Young's modulus and minimum optical phonon frequency for a set of crystals that contain bromine

The Young's modulus and minimum optical phonon frequency in the following table are calculated values. They were obtained with rVV10 in the unnamed code for 14 crystals that contain bromine.

| crystal | structure | Young's modulus (GPa) | min. optical phonon at Γ (cm⁻¹) |
|---|---|---|---|
| GePbI2Br2 | P2/m | 23.54 | −41 |
| HgGe2Br6 | P-3m1 | 22.58 | 17 |
| MgGe2Br6 | P-3m1 | 25.73 | 17 |
| CdGe2Br6 | P-3m1 | 25.36 | 18 |
| C5Br4 | P2_1/c | 12.51 | 21 |
| MoAsBr | P-6m2 | 46.45 | 22 |
| SiH22C16Br6N2F2 | P-1 | 11.67 | 23 |
| C4S3Br4 | P-1 | 16.27 | 26 |
| SnAs2H22C16Br6F2 | P-1 | 10.47 | 27 |
| NbBr3O | C2/m | 30.46 | 31 |
| H2C9S2Br2N2 | P-1 | 21.57 | 36 |
| SnBiBr | P3m1 | 12.28 | 46 |
| H7C14BrN2 | P-1 | 14.99 | 47 |
| MnNiBr2Cl2 | C2/m | 31.02 | 85 |

The highest minimum optical phonon frequency in the table belongs to MnNiBr2Cl2 and the lowest minimum optical phonon frequency to GePbI2Br2. In this table, the Young's modulus and the minimum optical phonon frequency show no clear relation. Among the crystals in the table, 4 contain germanium. Their mean minimum optical phonon frequency is 3 cm⁻¹, compared with 36 cm⁻¹ for all others. NbBr3O (Young's modulus 30.46 GPa, minimum optical phonon frequency 31 cm⁻¹) and MnNiBr2Cl2 (Young's modulus 31.02 GPa, minimum optical phonon frequency 85 cm⁻¹) show that two crystals with nearly equal Young's modulus can differ clearly in minimum optical phonon frequency. By convention, the table gives imaginary phonon frequencies as negative values. If such a value occurs, the structure is not stable in this form.